This table holds 8 crystals of space group P6_3/mmc. Each row gives the shear modulus and Poisson's ratio, calculated with PET-MAD-S 1.6 in UPET 0.3.1.

```
crystal  shear modulus (GPa)  Poisson's ratio
NaPd2                     36            0.316
LiBeAs                    36            0.227
LiBeBi                    21            0.263
NaBr                       5            0.377
LiBeSb                    26            0.241
Zr2TiN                    70            0.255
YP                        22            0.347
NaSiPb                    11            0.373
```

The table shows a trend. The Poisson's ratio is usually lower in crystals whose shear modulus is higher. An exception is NaPd2 against LiBeSb. Its shear modulus is higher (36 GPa against 26 GPa), yet its Poisson's ratio is higher (0.316 against 0.241).